For each of 9 carbon-doped crystals, the maximum gap near the Fermi level, maximum atomic spin moment, distance to the site's neighbours and change in volume per atom were calculated using r2SCAN+rVV10 as implemented in the unnamed plane-wave code, and the results are collected in the following table.

| crystal | crystal structure | defect | max. gap near the Fermi level (eV) | max. spin moment of an atom (μB) | mean distance to neighbours (Å) | change in volume (%) |
|---|---|---|---|---|---|---|
| BN | R3m | C-doped, cell of 64 atoms | 2.97 | 0.28 | 1.5063 | 0.41 |
| CdSiN2 | Pna2_1 | C-doped, cell of 32 atoms | 0.99 | 0.37 | 1.8364 | 0.95 |
| Si3N4 | P6_3/m | C-doped, cell of 42 atoms | 2.77 | 0.40 | 1.8080 | 0.97 |
| Si5GeN8 | Pm | C-doped, cell of 42 atoms | 2.93 | 0.40 | 1.8222 | 0.89 |
| Si2Ge3SnN8 | Pm | C-doped, cell of 28 atoms | 1.34 | 0.44 | 1.8891 | 1.33 |
| ZrSiO4 | I4_1/amd | C-doped, cell of 36 atoms | 1.80 | 0.91 | 1.7780 | 1.31 |
| PbTiO3 | P4mm | C-doped, cell of 30 atoms | 0.79 | 0.92 | 2.0380 | 1.35 |
| SrTiO3 | cubic perovskite | C-doped, cell of 40 atoms | 0.50 | 1.02 | 2.0427 | 1.35 |
| Li2MnN2 | P-3m1 | C-doped, cell of 45 atoms | 0.60 | 2.67 | 2.0082 | 0.69 |

The maximum atomic spin moment ranges from 0.28 μB for C-doped BN to 2.67 μB for C-doped Li2MnN2. There is a general tendency for the maximum atomic spin moment to decrease as the maximum gap near the Fermi level increases.

The trend does not hold for C-doped ZrSiO4 and C-doped CdSiN2. The maximum gap near the Fermi level is larger for C-doped ZrSiO4 (1.80 eV) than for C-doped CdSiN2 (0.99 eV), but the maximum atomic spin moment of C-doped ZrSiO4, 0.91 μB, is larger than the 0.37 μB of C-doped CdSiN2. A mean maximum atomic spin moment of 0.50 μB is found for the 5 crystals that contain silicon, and a mean of 1.22 μB for all others.